## Mean nearest-neighbour distance, density of states near the Fermi level and Fermi velocity of crystals of two elements

Here are the calculated mean nearest-neighbour distance, density of states near the Fermi level and Fermi velocity of 9 crystals of two elements. Method: WC, run in GPAW. The mean atomic mass was not computed. It is taken from each formula.

```json
[
  {"crystal": "Ag3Sn", "structure": "Fm-3m", "mean nearest-neighbour distance (Å)": 2.88, "DOS within 0.2 eV of the Fermi level (states/eV per atom)": 0.221, "mean Fermi velocity (×10⁵ m/s)": 11.67, "mean atomic mass (u)": 111},
  {"crystal": "ZnAg", "structure": "CsCl type", "mean nearest-neighbour distance (Å)": 2.70, "DOS within 0.2 eV of the Fermi level (states/eV per atom)": 0.243, "mean Fermi velocity (×10⁵ m/s)": 14.65, "mean atomic mass (u)": 87},
  {"crystal": "CoSi2", "structure": "fluorite", "mean nearest-neighbour distance (Å)": 2.31, "DOS within 0.2 eV of the Fermi level (states/eV per atom)": 0.344, "mean Fermi velocity (×10⁵ m/s)": 7.47, "mean atomic mass (u)": 38},
  {"crystal": "Zn2Au", "structure": "antifluorite", "mean nearest-neighbour distance (Å)": 2.60, "DOS within 0.2 eV of the Fermi level (states/eV per atom)": 0.359, "mean Fermi velocity (×10⁵ m/s)": 11.42, "mean atomic mass (u)": 109},
  {"crystal": "GaAu3", "structure": "Cu3Au type", "mean nearest-neighbour distance (Å)": 2.89, "DOS within 0.2 eV of the Fermi level (states/eV per atom)": 0.376, "mean Fermi velocity (×10⁵ m/s)": 9.04, "mean atomic mass (u)": 165},
  {"crystal": "VN", "structure": "NiAs type", "mean nearest-neighbour distance (Å)": 2.06, "DOS within 0.2 eV of the Fermi level (states/eV per atom)": 0.483, "mean Fermi velocity (×10⁵ m/s)": 2.68, "mean atomic mass (u)": 32},
  {"crystal": "MnRu", "structure": "CsCl type", "mean nearest-neighbour distance (Å)": 2.56, "DOS within 0.2 eV of the Fermi level (states/eV per atom)": 0.636, "mean Fermi velocity (×10⁵ m/s)": 5.01, "mean atomic mass (u)": 78},
  {"crystal": "FeNi", "structure": "P4/mmm", "mean nearest-neighbour distance (Å)": 2.48, "DOS within 0.2 eV of the Fermi level (states/eV per atom)": 0.647, "mean Fermi velocity (×10⁵ m/s)": 4.54, "mean atomic mass (u)": 57},
  {"crystal": "Ni3Au", "structure": "Cu3Au type", "mean nearest-neighbour distance (Å)": 2.59, "DOS within 0.2 eV of the Fermi level (states/eV per atom)": 1.671, "mean Fermi velocity (×10⁵ m/s)": 2.21, "mean atomic mass (u)": 93}
]
```

The density of states near the Fermi level and the Fermi velocity mostly run against each other: a higher density of states near the Fermi level usually means a lower Fermi velocity. ZnAg and Ag3Sn break the trend. With 0.243 states/eV per atom, the density of states near the Fermi level of ZnAg is higher than the 0.221 states/eV per atom of Ag3Sn. The Fermi velocity of ZnAg is higher, though: 14.65 ×10⁵ m/s against 11.67 ×10⁵ m/s. The Fermi velocity is highest for ZnAg, with 14.65 ×10⁵ m/s, and lowest for Ni3Au, with 2.21 ×10⁵ m/s.